Listed here are 13 crystals that contain indium with their effective hole mass, band gap and effective electron mass. The values were calculated with PBEsol, using FLEUR MaX-R8.1.

| crystal | structure | hole mass (mₑ) | band gap (eV) | electron mass (mₑ) |
|---|---|---|---|---|
| ScGaIn4N6 | C2/m | 0.59 | 0.5 | 0.104 |
| InP | zinc blende | 0.11 | 0.6 | 0.045 |
| YScInN3 | I4mm | 0.37 | 0.6 | 0.276 |
| YInN2 | R-3m | 0.62 | 1.7 | 0.184 |
| LaInTeSe | R3m | 0.23 | 0.5 | 0.712 |
| Ga2InN3 | I-4m2 | 0.21 | 0.7 | 0.084 |
| ScInO3 | R32 | 1.37 | 2.9 | 0.347 |
| GaInP2 | P-4m2 | 0.16 | 0.9 | 0.082 |
| Sc5InN6 | P2/m | 0.42 | 0.4 | 0.256 |
| Lu2InSbO6 | R3 | 2.25 | 2.2 | 1.519 |
| AlInP2 | R3m | 0.25 | 1.3 | 0.321 |
| In2Pb3O5F2 | I4/mmm | 0.77 | 1.9 | 0.482 |
| YScAl2In2N6 | P3m1 | 0.70 | 1.4 | 0.514 |

In this table the largest effective electron mass belongs to Lu2InSbO6 (1.519 mₑ) and the smallest to InP (0.045 mₑ). On the whole, the effective electron mass is larger where the effective hole mass is larger. Compared with LaInTeSe, YInN2 has the larger effective hole mass (0.62 mₑ against 0.23 mₑ) and yet the smaller effective electron mass (0.184 mₑ against 0.712 mₑ). A further exception is found in ScGaIn4N6 and AlInP2. Although the effective hole mass of ScGaIn4N6 is larger, at 0.59 mₑ compared with 0.25 mₑ, its effective electron mass (0.104 mₑ) is smaller than that of AlInP2 (0.321 mₑ). Among the entries, 3 crystals contain oxygen. Their mean effective electron mass is 0.783 mₑ, while that of the others is 0.258 mₑ. Whether every one of these crystals can actually be made is not shown by such calculations. Some are known only on paper.